Calculated values of the ionisation energy, electron affinity, mean nearest-neighbour distance and surface energy are given below for 8 films that contain scandium. They were obtained with r2SCAN, using the unnamed code.

| crystal | crystal structure | film | ionisation energy (eV) | electron affinity (eV) | mean nearest-neighbour distance (Å) | surface energy (J/m²) |
|---|---|---|---|---|---|---|
| ScVO4(001) | I4_1/a | 7.9 Å | 8.14 | 5.4 | 1.7856 | 0.7 |
| ScPdSb(110) | half-Heusler | 11.1 Å | 3.87 | 3.8 | 2.6753 | 1.3 |
| Sc3AlN4(11-20) | R-3m | 4.6 Å | 3.47 | 3.2 | 2.0541 | 3.2 |
| ScZnGaO4(11-20) | R3m | 4.9 Å | 5.97 | 2.9 | 1.9077 | 1.4 |
| Y2Sc3AlN6(010) | C2/m | 4.9 Å | 2.85 | 2.7 | 2.1555 | 2.8 |
| ScPO4(100) | I-4 | 5.7 Å | 8.07 | 2.7 | 1.6070 | 0.4 |
| Y2ScGaN4(11-20) | R3m | 8.2 Å | 3.19 | 2.1 | 2.1354 | 2.1 |
| ScAlN2(010) | Pna2_1 | 13.7 Å | 4.76 | 1.7 | 1.9081 | 1.9 |

The highest ionisation energy in the table is found for ScVO4(001) (8.14 eV), and the lowest ionisation energy for Y2Sc3AlN6(010) (2.85 eV). The ionisation energy and the surface energy are broadly related in the opposite sense, a higher ionisation energy usually going with a lower surface energy. Comparison of ScVO4(001) with ScPO4(100) shows a departure from this pattern. The ionisation energy of ScVO4(001) is higher (8.14 eV compared with 8.07 eV), whereas its surface energy is higher (0.7 J/m² compared with 0.4 J/m²). A mean ionisation energy of 7.39 eV is obtained for the 3 crystals that contain oxygen, as compared with 3.63 eV for the others.